Substitution energy, maximum gap near the Fermi level and change in volume per atom of point defects in crystals that contain tin

The substitution energy, maximum gap near the Fermi level and change in volume per atom in this table were calculated for 10 point defects in crystals that contain tin with r2SCAN+rVV10. The calculations were run in the unnamed code.

| crystal | crystal structure | defect | substitution energy (eV) | max. gap near the Fermi level (eV) | change in volume (%) |
|---|---|---|---|---|---|
| Pt2Sn3S10 | C2/m | Br-doped, cell of 45 atoms | 0.47 | 1.43 | 0.9 |
| GeSnBi4Te8 | C2/m | Sb-doped, cell of 28 atoms | 0.79 | 0.46 | -1.5 |
| Sn2SeS | Pmn2_1 | Br-doped, cell of 32 atoms | 0.47 | 0.65 | 0.6 |
| ZnSnP2 | I-42d | Cr-doped, cell of 32 atoms | 0.81 | 0.45 | -1.9 |
| MgZnGeSnO6 | R3 | Cd-doped, cell of 40 atoms | 0.89 | 3.02 | 2.0 |
| Cu2ZnSnS4 | I-42m | Ca-doped, cell of 32 atoms | -1.67 | 0.46 | 1.4 |
| SnPb5Te4S2 | Pm | Na-doped, cell of 24 atoms | -0.67 | 0.57 | -1.5 |
| Cd2SnO4 | Pbam | Ge-doped, cell of 28 atoms | 0.38 | 1.17 | -2.3 |
| SnS2 | CdI2 type | I-doped, +1.6% biaxial strain in the (0001) plane, cell of 27 atoms | 0.66 | 1.70 | 5.1 |
| SnPbTe2 | R-3m | Bi-doped, cell of 28 atoms | 1.32 | 0.41 | -0.5 |

For the crystals listed, the maximum gap near the Fermi level and the substitution energy appear to be unrelated in any clear way. Among the 5 crystals that contain sulfur, the substitution energy averages -0.15 eV, while the others average 0.84 eV. All defects here are neutral. Their energies refer to atoms exchanged with the pure elements.